## Results on band gaps for crystals of space group P4mm that contain oxygen

Calculations with Quantum ESPRESSO 7.5 at the PBEsol level have now been completed for 10 crystals of space group P4mm that contain oxygen, and the table gives their band gaps. These results rest on structures relaxed earlier with PBE. As for the mean atomic mass, it is given by the formula rather than computed.

| crystal | band gap (eV) | mean atomic mass (u) |
|---|---|---|
| KSbSO2 | 0.0 | 45.0 |
| NaRu2BiO6 | 0.0 | 53.0 |
| WMoO6 | 0.2 | 47.0 |
| Mg2ZnCdO4 | 0.3 | 36.3 |
| ZrTiSn2O6 | 1.5 | 47.3 |
| BaSrTi2O6 | 1.8 | 41.7 |
| SrTiO3 | 1.8 | 36.7 |
| PbTiO3 | 1.9 | 60.6 |
| NaZr2BiO6 | 2.7 | 51.0 |
| TaNbP2O10 | 3.2 | 35.4 |

Here, mean atomic mass seems unrelated to band gap.